# Comparing effective hole masses across crystals that contain gallium

The following table covers 6 crystals that contain gallium. It shows their calculated effective hole masses, obtained with r2SCAN+rVV10 in the unnamed code. These results rest on structures relaxed with PBE+D3(BJ), which is another method than the one used here. The mean atomic mass follows from the formula alone. No calculation of the crystal is needed for it.

| crystal | structure | hole mass (mₑ) | mean atomic mass (u) |
|---|---|---|---|
| Ga2TeSe | P-6m2 | 0.208 | 86.5 |
| Ga2TeSe | P3m1 | 0.177 | 86.5 |
| Ga9In3TeSe2S9 | P31m | 0.392 | 64.4 |
| Ga6TeSe3S2 | Cm | 0.309 | 70.6 |
| Ga3SeS2 | C2/m | 0.363 | 58.7 |
| Ga4TeSe3 | P3m1 | 0.219 | 80.4 |

The effective hole mass is largest for Ga9In3TeSe2S9 (0.392 mₑ) and smallest for Ga2TeSe (P3m1) (0.177 mₑ). The effective hole mass and the mean atomic mass tend to move in opposite directions. A crystal with a larger effective hole mass usually has a lower mean atomic mass.

The tendency does not hold everywhere. Take Ga9In3TeSe2S9 and Ga3SeS2. The effective hole mass of Ga9In3TeSe2S9 is 0.392 mₑ and that of Ga3SeS2 is 0.363 mₑ, so Ga9In3TeSe2S9 has the larger effective hole mass. Even so, the mean atomic mass of Ga9In3TeSe2S9 is higher than that of Ga3SeS2, 64.4 u compared with 58.7 u. Of the crystals in the table, 3 contain sulfur. These have a mean effective hole mass of 0.355 mₑ. The other crystals have a mean of 0.201 mₑ.